Computed band gaps for crystals that contain gallium

For 17 crystals that contain gallium, the table gives the band gaps. These are calculated values, obtained with LDA in PySCF. Before these calculations, all structures had been relaxed with PBEsol. The mean atomic mass is not a result of the calculations. It follows directly from the formula.

```
crystal,structure,mean atomic mass (u),band gap (eV)
Ca2GaSn,Amm2,67,0.00
GaN,wurtzite,42,1.89
AlGa3AsP3,P3m1,50,0.91
ScAl2GaN4,P-42m,28,3.02
Ga2CdSe4,P-42m,81,0.86
GaInN2,P4/mmm,53,0.00
GaAl3N4,Pm-3m,26,1.52
Ga2Cu2SeS3,C2,55,0.48
AlGa2N3,P6_3mc,35,2.51
Al2GaInSe6,P1,71,1.13
GaP,zinc blende,50,1.46
Ga4AsP3,P-43m,56,1.15
GaN,NiAs type,42,0.89
TbGaAs,P-6m2,101,0.00
GaAlP2,P-4m2,40,1.49
Ga3AlN4,P-43m,37,2.33
MnGaCo2,Heusler,61,0.00
```

The mean band gap is 1.84 eV for the 7 crystals that contain aluminium and 0.67 eV for all others. The band gap and the mean atomic mass tend to move in opposite directions, so a larger band gap usually comes with a lower mean atomic mass. One exception is Al2GaInSe6, with a band gap of 1.13 eV and a mean atomic mass of 71 u, compared with GaInN2, with a band gap of 0.00 eV and a mean atomic mass of 53 u. Its band gap is larger, but its mean atomic mass is higher. Ga2CdSe4 and MnGaCo2 also go against the tendency. The band gap of Ga2CdSe4 is larger (0.86 eV against 0.00 eV), but its mean atomic mass (81 u) is higher than that of MnGaCo2 (61 u).

Not every crystal here is known to be makeable. Calculations like these cannot show that, and some of the crystals exist only on paper.